The following 9 crystals that contain platinum are shown with formation energy and density. The calculations used PET-OMat-S and were run in UPET.

| crystal | structure | formation energy (eV/atom) | density (g/cm³) |
|---|---|---|---|
| SrCaLiPt | Cm | -0.512 | 4.5 |
| Al6CoPt3 | P3m1 | -0.856 | 8.6 |
| CoNi4Cu2Pt | P3m1 | 0.059 | 10.8 |
| Sr2Pd3Pt | R-3m | -0.699 | 9.2 |
| ZnCdPt2 | P4/mmm | -0.447 | 14.7 |
| Ni2PdPtSiGe3 | Pm | -0.398 | 9.3 |
| MnFe9PdPt | Pm | 0.035 | 9.6 |
| Fe5Co3Pt2 | P4/mmm | -0.111 | 11.3 |
| Pt2Ir | Immm | 0.079 | 21.2 |

- Pt2Ir has the highest formation energy in the table, 0.079 eV/atom. Al6CoPt3 has the lowest formation energy, -0.856 eV/atom.
- A higher density goes with a higher formation energy in most cases here.
- An exception is ZnCdPt2. It has a higher density than MnFe9PdPt (14.7 g/cm³ and 9.6 g/cm³), yet a lower formation energy (-0.447 eV/atom and 0.035 eV/atom).